Results for films that contain vanadium: band gap and ionisation energy

This section reports calculated band gap and ionisation energy for 6 films that contain vanadium. All values were obtained with r2SCAN+rVV10 as implemented in the unnamed code.

| crystal | crystal structure | film | band gap (eV) | ionisation energy (eV) |
|---|---|---|---|---|
| TaVO5(010) | P2_1/m | 5.6 Å | 2.44 | 7.2 |
| LuVO4(110) | I4_1/amd | 5.0 Å | 3.43 | 7.9 |
| YVO4(101) | I4_1/a | 4.6 Å | 3.86 | 7.3 |
| NbVO5(010) | Cm | 5.5 Å | 2.07 | 6.9 |
| MgVO3(010) | Cmcm | 15.2 Å | 1.46 | 5.2 |
| BiVO4(100) | P4/nbm | 8.4 Å | 1.57 | 7.2 |

A higher ionisation energy mostly goes together with a larger band gap in this table. Not every pair follows the trend, however. LuVO4(110) has a higher ionisation energy than YVO4(101), with 7.9 eV compared with 7.3 eV, but its band gap of 3.43 eV is smaller than the 3.86 eV of YVO4(101). At the two ends of the range in ionisation energy are MgVO3(010), with 5.2 eV, and LuVO4(110), with 7.9 eV.